### Films that contain cobalt and their maximum atomic spin moment and work function

Listed here are 8 films that contain cobalt with their maximum atomic spin moment and work function, calculated with LDA in Quantum ESPRESSO 7.5. The crystal structures had been relaxed beforehand with PBEsol.

```
crystal       crystal structure                     film  max. spin moment of an atom (μB)  work function (eV)
CoNiPt(0001)                  –  12 Å, Pt at the surface                              1.80               5.571
FeCo(110)             CsCl type                    9.9 Å                              2.80               5.209
AlCo(11-20)                R-3m                    9.4 Å                              0.99               4.403
CoNi2(0001)                   –  12 Å, Ni at the surface                              1.75               5.290
Co2Ni(0001)           CdI2 type                   12.0 Å                              1.78               5.517
AlCo2Pt(100)             I4/mmm                    9.1 Å                              1.43               5.021
AlCo2Ni(100)             I4/mmm                    7.0 Å                              1.36               4.915
Co2Ru(100)                 C2/m                    9.0 Å                              1.74               4.878
```

The largest maximum atomic spin moment in the table is that of FeCo(110), 2.80 μB. The smallest is that of AlCo(11-20), 0.99 μB. Where the work function is larger, the maximum atomic spin moment is usually larger too. Co2Ni(0001) and FeCo(110) go against this tendency. The work function of Co2Ni(0001) is larger (5.517 eV against 5.209 eV), yet its maximum atomic spin moment is smaller (1.78 μB against 2.80 μB). Crystals that contain aluminium (3 of them) have a mean maximum atomic spin moment of 1.26 μB, compared with 1.97 μB for the others.